Band gap, density and mean nearest-neighbour distance for a set of crystals that contain calcium

We have now completed r2SCAN+D3(BJ) calculations in the unnamed code for 16 crystals that contain calcium, and the table below gives the resulting band gap, density and mean nearest-neighbour distance for each of them.

| crystal | band gap (eV) | density (g/cm³) | mean nearest-neighbour distance (Å) |
|---|---|---|---|
| CaCuAuSn2 (P2/c) | 0.000 | 8.0 | 2.7241 |
| Ca3Ag3Bi2P (P-6) | 0.000 | 7.0 | 2.8429 |
| Ca2TaAlO6 (P4/mmm) | 2.129 | 5.6 | 2.0286 |
| Ca3Ag3SbP2 (P-62m) | 0.000 | 5.5 | 2.8011 |
| BaCaZr2O6 (Cmmm) | 3.723 | 5.4 | 2.1977 |
| Ca3Ag3AsP2 (P-62m) | 0.000 | 5.4 | 2.7628 |
| BaCaZr2O6 (P4/mmm) | 3.831 | 5.3 | 2.2296 |
| ThCa2HfBr12 (Pmm2) | 1.607 | 5.3 | 2.8786 |
| CaGaO (P4/nmm) | 0.000 | 4.4 | 2.3922 |
| Ca3NbVO8 (Cm) | 3.969 | 3.7 | 1.8864 |
| Ca3V2O8 (C2/m) | 3.932 | 3.5 | 1.8352 |
| CaHBr (P4/nmm) | 4.463 | 3.5 | 2.5384 |
| Ca6GaN5 (P6_3/mcm) | 1.062 | 3.1 | 2.2186 |
| CaMgH4O4 (C2/m) | 4.873 | 2.4 | 1.2101 |
| CaMg14Nb (P-6m2) | 0.000 | 2.2 | 3.0561 |
| CaH6C2 (P2_1/c) | 3.660 | 1.4 | 1.2445 |

As the band gap becomes larger, the mean nearest-neighbour distance generally becomes smaller, though a few crystals may depart from this pattern. This tendency does not hold everywhere. CaHBr has a larger band gap than Ca2TaAlO6 (4.463 eV against 2.129 eV), yet its mean nearest-neighbour distance of 2.5384 Å is larger than the 2.0286 Å of Ca2TaAlO6. ThCa2HfBr12 and CaGaO form a further exception: ThCa2HfBr12 has the larger band gap of the two (1.607 eV against 0.000 eV), yet its mean nearest-neighbour distance of 2.8786 Å is larger than the 2.3922 Å of CaGaO. The largest mean nearest-neighbour distance in the table belongs to CaMg14Nb (3.0561 Å), and the smallest to CaMgH4O4 (1.2101 Å). BaCaZr2O6 (Cmmm) and CaH6C2 have almost the same band gap (3.723 eV and 3.660 eV), yet their mean nearest-neighbour distance differs clearly, at 2.1977 Å and 1.2445 Å.